The table lists minimum direct gaps for 8 crystals that contain germanium, calculated with HSE06 in VASP. The calculations use structures relaxed earlier with PBE. Mean atomic mass is fixed by the formula and is not a calculated quantity.

\begin{tabular}{lrrr}
\hline
crystal & structure & mean atomic mass (u) & minimum direct gap (eV) \\
\hline
Ge4Te2SeS & Pmm2 & 82.1 & 0.5 \\
SiGe15 & P3m1 & 69.8 & 0.4 \\
ZrSi2Ge3 & P3m1 & 60.9 & 0.9 \\
Si3Ge5 & P3m1 & 55.9 & 0.9 \\
SiGe & P-6m2 & 50.4 & 0.8 \\
GeO2 & Pa-3 & 34.9 & 2.4 \\
TiGeO3 & Amm2 & 33.7 & 3.5 \\
Si5GeN8 & R-3m & 23.2 & 3.7 \\
\hline
\end{tabular}

- As a tendency, minimum direct gap is smaller in crystals whose mean atomic mass is higher.
- The tendency does not hold for ZrSi2Ge3 and SiGe. Although the mean atomic mass of ZrSi2Ge3 (60.9 u) is higher than that of SiGe (50.4 u), its minimum direct gap (0.9 eV) is larger than that of SiGe (0.8 eV).
- Minimum direct gap: maximum 3.7 eV (Si5GeN8), minimum 0.4 eV (SiGe15).